Below are 11 crystals of space group R3 with their Young's modulus and bulk modulus, as calculated using CP2K with LDA.

```
crystal,Young's modulus (GPa),bulk modulus (GPa)
Mg2TiSiO6,272,193.2
YBiI6,19,12.9
Ge7C,118,79.3
SbAsI6,22,15.4
Si3Ge3N8,334,235.4
Al2GaInS6,117,98.1
CdBiO3,99,116.9
LaYI6,15,11.4
Al3GaO6,361,244.0
AlGaIn2S6,90,94.1
TiCd2SnO6,136,162.4
```

The highest Young's modulus in the table belongs to Al3GaO6 (361 GPa), the lowest to LaYI6 (15 GPa). Where Young's modulus is higher, bulk modulus is usually higher too. Compare Ge7C with CdBiO3. The Young's modulus of Ge7C is higher (118 GPa against 99 GPa), yet its bulk modulus (79.3 GPa) is lower than that of CdBiO3 (116.9 GPa). The 3 crystals that contain iodine have a mean Young's modulus of 19 GPa. The others average 191 GPa.